## Values of defect formation energy, gap between filled and empty levels and outward shift of the neighbours calculated for point defects in crystals that contain sulfur

For 15 point defects in crystals that contain sulfur, the defect formation energy, gap between filled and empty levels and outward shift of the neighbours given below were calculated with PBEsol in Quantum ESPRESSO.

```
crystal,crystal structure,defect,defect formation energy (eV),gap between filled and empty levels (eV),mean outward shift of neighbours (Å)
Hf2TiS6,–,"Hf-on-Ti antisite, sheet, cell of 36 atoms",-0.8,0.649,0.09
Hg2SeS,P-4m2,"Se-on-S antisite, cell of 32 atoms",0.0,0.000,0.09
Pb6SeS5,P2/m,"Se-on-S antisite (site 3 of 3), cell of 24 atoms",0.1,0.135,0.05
Pb5SeS4,R-3m,"Se-on-S antisite (site 2 of 2), cell of 30 atoms",0.1,0.151,0.06
InTlS2,R-3m,"In-on-Tl antisite, cell of 28 atoms",0.3,0.302,-0.01
TiSn3S8,R-3m,"S vacancy (next to 3 Sn), cell of 23 atoms",1.1,0.111,0.05
WS2,–,"S vacancy, sheet, cell of 35 atoms",1.7,1.406,-0.02
Na2Cd3S4,P-43m,"Na vacancy (site 1 of 2), cell of 35 atoms",2.2,0.000,-0.05
Al2S3,R-3c,"S-on-Al antisite, cell of 30 atoms",2.2,0.064,0.09
Cd2SeS,P3m1,"Se vacancy, cell of 35 atoms",2.4,1.256,-0.29
CdHgS2,P-4m2,"Hg vacancy, cell of 31 atoms",2.7,0.000,-0.17
Cd3Hg3Se4S2,P3m1,"S vacancy (next to 4 Cd), cell of 35 atoms",2.8,0.062,-0.35
Zn2SeS,Cm,"Zn vacancy (site 1 of 6), cell of 35 atoms",3.2,0.000,-0.15
Zn4Te2SeS,P-42m,"Se vacancy, cell of 31 atoms",3.3,1.459,-0.01
Zr2SN2,P6_3/mmc,"N-on-S antisite, cell of 30 atoms",3.9,0.000,-0.07
```

Crystals with a larger outward shift of the neighbours tend to have a lower defect formation energy. The trend does not hold for the Se vacancy in Zn4Te2SeS relative to the Se vacancy in Cd2SeS. The outward shift of the neighbours is larger for the Se vacancy in Zn4Te2SeS (-0.01 Å) than for the Se vacancy in Cd2SeS (-0.29 Å), while the defect formation energy is higher for the Se vacancy in Zn4Te2SeS (3.3 eV) than for the Se vacancy in Cd2SeS (2.4 eV).

Energies are for neutral defects, with the pure elements as the source and sink of exchanged atoms.